The table lists the elastic constant C13, mean nearest-neighbour distance and elastic constant C44 of 12 crystals that contain tellurium, calculated with PET-MAD-S 1.6+D3(BJ) in UPET 0.3.1. The formula alone sets the mean atomic mass, so this column is not a calculated result.

```
crystal             C13 (GPa)  mean nearest-neighbour distance (Å)  C44 (GPa)  mean atomic mass (u)
Zn2TeS (P3m1)              36                                 2.40       23.2                    73
Bi3SbTe3Se3 (R3m)          23                                 2.97       20.3                   137
ZnTe (R3m)                 27                                 2.63       20.1                    96
AlAgHg2Te4 (I-42m)         40                                 2.69       18.8                   131
Zn2BeHg2Te5 (R3m)          30                                 2.63       17.6                   118
Cd2TeS (P3m1)              36                                 2.61       11.4                    96
Hg2TeS (P3m1)              34                                 2.62       10.7                   140
In4TeSe2S (R3m)            14                                 2.67       10.1                    97
In8Te2Se3S3 (P3m1)         13                                 2.65        9.2                    94
Ga2TeSe (P-6m2)            11                                 2.50        8.3                    87
NaBiTeSe (P3m1)            12                                 2.87        5.5                   110
InBiTeSe2 (R3m)            20                                 2.87        2.0                   122
```

Zn2TeS tops the table in elastic constant C44 with 23.2 GPa. InBiTeSe2 sits at the bottom with 2.0 GPa. Crystals with a higher elastic constant C13 mostly have a higher elastic constant C44 as well.

Cd2TeS and Bi3SbTe3Se3 go the other way. Cd2TeS has the higher elastic constant C13, 36 GPa against 23 GPa, and still its elastic constant C44 is lower, 11.4 GPa against 20.3 GPa. The pair of Hg2TeS and ZnTe likewise runs against the trend. Although Hg2TeS has a higher elastic constant C13 (34 GPa, against 27 GPa), its elastic constant C44 is lower, at 10.7 GPa compared with 20.1 GPa for ZnTe. Crystals that contain zinc, 3 in all, average 20.3 GPa in elastic constant C44, against 10.7 GPa for the remainder. These calculations do not establish that every crystal here can be made. Some exist only on paper.